Each row of the table is one of 8 films that contain carbon. The columns hold mean nearest-neighbour distance, band gap and electron affinity. These were obtained from calculations with r2SCAN in VASP.

| crystal | crystal structure | film | mean nearest-neighbour distance (Å) | band gap (eV) | electron affinity (eV) |
|---|---|---|---|---|---|
| MgC2(001) | I4/mmm | 14.1 Å | 1.57 | 2.5 | 4.5 |
| Ag2CO3(001) | P2_1/m | 9.8 Å | 1.57 | 1.4 | 5.0 |
| CaC2(110) | I4/mmm | 10.8 Å | 1.70 | 1.8 | 3.3 |
| LiC(100) | Immm | 5.4 Å | 1.71 | 3.8 | 2.4 |
| SiC(100) | C2/m | 19.9 Å | 1.74 | 0.7 | 3.5 |
| Si2GeSnC2(010) | Cm | 3.4 Å | 1.92 | 1.6 | 3.6 |
| Rb2PtC2(11-20) | P-3m1 | 5.5 Å | 2.07 | 0.7 | 0.3 |
| Rb2PdC2(11-20) | P-3m1 | 5.3 Å | 2.07 | 1.0 | 0.4 |

The data show an inverse tendency. A larger mean nearest-neighbour distance generally comes with a smaller electron affinity. Si2GeSnC2(010) and CaC2(110) are an example of an exception. Although the mean nearest-neighbour distance of Si2GeSnC2(010) is larger, at 1.92 Å against 1.70 Å, its electron affinity is larger, at 3.6 eV against 3.3 eV. Of all crystals in the table, Ag2CO3(001) has the largest electron affinity, with 5.0 eV. Rb2PtC2(11-20) has the smallest, with 0.3 eV.